**Calculated formation energy, mean nearest-neighbour distance and density of crystals that contain cobalt**

The table lists formation energy, mean nearest-neighbour distance and density for 15 crystals that contain cobalt. All values were calculated with PET-OMat-S in UPET 0.3.1.

```
crystal      structure  formation energy (eV/atom)  mean nearest-neighbour distance (Å)  density (g/cm³)
Fe2CoNi2Pt3       Fmm2                     −0.0977                               2.6014             13.8
Al5Co2Rh3         C2/m                     −0.8696                               2.5145              7.3
CoPdGe2           P2_1                     −0.2172                               2.4458              9.0
NbCo2Mo           P4mm                      0.0631                               2.5271              9.2
CoNiP            P-62m                     −0.4980                               2.2144              7.6
Cd3CoAgAu3        P4mm                      0.0342                               2.8832             12.5
CoIrW5Mo          Pmm2                      0.0638                               2.5327             17.1
Al2CoIr           Pmma                     −0.5825                               2.5291              9.6
FeCo3Pd2          P3m1                      0.0602                               2.5192              9.8
CoPtSi4           R-3m                     −0.4551                               2.3411              7.0
CoIrW3Mo3           R3                      0.0250                               2.5234             14.9
LaCo5           P6/mmm                     −0.0144                               2.5308              8.3
LiCo6P4          P-6m2                     −0.6639                               2.2577              6.5
Co3NiPtSi5        P4mm                     −0.3278                               2.4437              8.1
CoSi         NiAs type                     −0.3654                               2.3227              5.8
```

Of all entries, CoIrW5Mo has the highest formation energy (0.0638 eV/atom) and Al5Co2Rh3 the lowest (−0.8696 eV/atom). A tendency is seen: as the density rises, the formation energy mostly rises with it. Against this trend, the formation energy of Fe2CoNi2Pt3 (−0.0977 eV/atom) is lower than that of NbCo2Mo (0.0631 eV/atom), even though the density of Fe2CoNi2Pt3 (13.8 g/cm³) is higher than that of NbCo2Mo (9.2 g/cm³). The 3 crystals that contain molybdenum have a mean formation energy of 0.0506 eV/atom, the others a mean of −0.3331 eV/atom.